Listed below are 13 crystals that contain titanium together with their birefringence and formation energy. Each value is the result of a PBE calculation performed in VASP.

```
crystal             birefringence, extraordinary less ordinary index  formation energy (eV/atom)
HfTi3O8 (I-42m)                                                -0.37                      -3.089
BaTiAlBO6 (R3)                                                 -0.19                      -2.850
Ba2ZrTiO6 (P4mm)                                               -0.10                      -3.177
Sr2ZrTiO6 (P4mm)                                               -0.09                      -3.215
HfTiPb2O6 (P4mm)                                               -0.09                      -2.456
Sr3HfTi2O9 (P-3m1)                                             -0.01                      -3.228
KLaHfTiO6 (F-43m)                                               0.00                      -3.112
NaLaTi2O6 (Fm-3m)                                               0.00                      -3.023
BaTiSnPbO6 (F-43m)                                              0.00                      -2.251
K3TiF7 (P4/mbm)                                                 0.02                      -3.149
TiO2 (P3_221)                                                   0.04                      -3.034
HfTiSi2O8 (I-4m2)                                               0.05                      -2.982
ZrTiO4 (I4_1/amd)                                               0.17                      -3.189
```

Sorting the crystals by birefringence does not bring out any consistent trend in the formation energy. No crystal in the table exceeds the birefringence of ZrTiO4, which is 0.17, and none falls below that of HfTi3O8, which is -0.37.